**Results for crystals of space group I4/mmm: c/a ratio and density**

This table covers 7 crystals of space group I4/mmm. Their c/a ratio and density come from PBE calculations run in the unnamed code. No calculation enters the mean atomic mass, which the formula alone fixes.

```
crystal    c/a  mean atomic mass (u)  density (g/cm³)
MoGe2     2.48                  80.4             8.68
WSi2      2.44                  80.0             9.72
Ge        0.58                  72.6             4.77
La3Ni2O7  5.29                  53.8             7.15
MoSi2     2.45                  50.7             6.20
TiAl3     2.24                  32.2             3.36
MgB2      3.13                  15.3             2.53
```

The mean atomic mass and the c/a ratio vary here without an evident connection. The c/a ratio ranges from 0.58 for Ge to 5.29 for La3Ni2O7.